### Calculated defect formation energy, gap between filled and empty levels, outward shift of the neighbours and maximum shift of a host atom for point defects in crystals that contain gallium

We calculated the defect formation energy, gap between filled and empty levels, outward shift of the neighbours and maximum shift of a host atom of 6 point defects in crystals that contain gallium with r2SCAN in VASP 6.6.1, and the table collects the results.

| crystal | crystal structure | defect | defect formation energy (eV) | gap between filled and empty levels (eV) | mean outward shift of neighbours (Å) | max. shift of a host atom (Å) |
|---|---|---|---|---|---|---|
| Mg2Al3GaO8 | Cm | Ga-on-Al antisite (site 2 of 3), cell of 28 atoms | 3.5 | 4.05 | 0.1 | 0.068 |
| Sc3GaN4 | P4/mmm | Ga-on-Sc antisite (site 2 of 2), cell of 32 atoms | 4.5 | 0.97 | 0.0 | 0.031 |
| AlGaInSb2P | C222_1 | Sb-on-P antisite, cell of 24 atoms | 0.5 | 0.58 | 0.2 | 0.212 |
| AlGaAsP | Pmm2 | Al-on-P antisite, cell of 32 atoms | 3.9 | 0.00 | 0.1 | 0.212 |
| Ga2SbAs | P-4m2 | As vacancy, cell of 31 atoms | 3.6 | 0.00 | -0.2 | 0.240 |
| Ga5InN6 | P3m1 | Ga vacancy (site 2 of 5), cell of 35 atoms | 8.1 | 0.00 | 0.3 | 0.326 |

Comparing any two crystals, the one with the larger maximum shift of a host atom usually has the smaller gap between filled and empty levels. The Ga-on-Al antisite in Mg2Al3GaO8 and the Ga-on-Sc antisite in Sc3GaN4 go against this tendency: the Ga-on-Al antisite in Mg2Al3GaO8 has the larger maximum shift of a host atom (0.068 Å against 0.031 Å), yet its gap between filled and empty levels, 4.05 eV, is larger than that of the Ga-on-Sc antisite in Sc3GaN4, 0.97 eV.

All defects here carry no charge. Their energies assume that atoms are exchanged with the pure elements.